# Calculated minimum optical phonon frequency, lattice parameter a and elastic constant C12 of crystals with the cubic perovskite structure that contain oxygen

The table covers 12 crystals with the cubic perovskite structure that contain oxygen. Each row gives the minimum optical phonon frequency, lattice parameter a and elastic constant C12 as calculated with MACE-MPA-0 in MACE.

```json
[
  {"crystal": "SrPbO3", "min. optical phonon at Γ (cm⁻¹)": -90.7, "a (Å)": 4.2866, "C12 (GPa)": 55.45},
  {"crystal": "NaSbO3", "min. optical phonon at Γ (cm⁻¹)": 68.0, "a (Å)": 3.9652, "C12 (GPa)": 57.91},
  {"crystal": "KNbO3", "min. optical phonon at Γ (cm⁻¹)": -217.9, "a (Å)": 4.0569, "C12 (GPa)": 70.38},
  {"crystal": "PbZrO3", "min. optical phonon at Γ (cm⁻¹)": -131.2, "a (Å)": 4.2071, "C12 (GPa)": 92.46},
  {"crystal": "TiGeO3", "min. optical phonon at Γ (cm⁻¹)": -269.6, "a (Å)": 3.8898, "C12 (GPa)": 99.64},
  {"crystal": "CaTiO3", "min. optical phonon at Γ (cm⁻¹)": -129.3, "a (Å)": 3.8887, "C12 (GPa)": 104.10},
  {"crystal": "MgTaO3", "min. optical phonon at Γ (cm⁻¹)": -205.9, "a (Å)": 3.9877, "C12 (GPa)": 105.57},
  {"crystal": "AlRuO3", "min. optical phonon at Γ (cm⁻¹)": -334.1, "a (Å)": 3.6586, "C12 (GPa)": 121.88},
  {"crystal": "GdGaO3", "min. optical phonon at Γ (cm⁻¹)": -115.9, "a (Å)": 3.8562, "C12 (GPa)": 123.31},
  {"crystal": "SiPbO3", "min. optical phonon at Γ (cm⁻¹)": -128.6, "a (Å)": 3.7710, "C12 (GPa)": 137.57},
  {"crystal": "TiInO3", "min. optical phonon at Γ (cm⁻¹)": -141.3, "a (Å)": 3.9384, "C12 (GPa)": 170.25},
  {"crystal": "YBO3", "min. optical phonon at Γ (cm⁻¹)": -654.1, "a (Å)": 3.5012, "C12 (GPa)": 191.49}
]
```

The elastic constant C12 and the lattice parameter a tend to move in opposite directions in this table. Compare TiInO3 with AlRuO3: at 170.25 GPa against 121.88 GPa, the elastic constant C12 of TiInO3 is higher, while its lattice parameter a of 3.9384 Å is larger than the 3.6586 Å of AlRuO3. YBO3 has the highest elastic constant C12 in the table at 191.49 GPa, and SrPbO3 the lowest elastic constant C12 at 55.45 GPa.

Read the negative values in the phonon table as imaginary frequencies. An imaginary frequency tells you the structure is not stable in this form.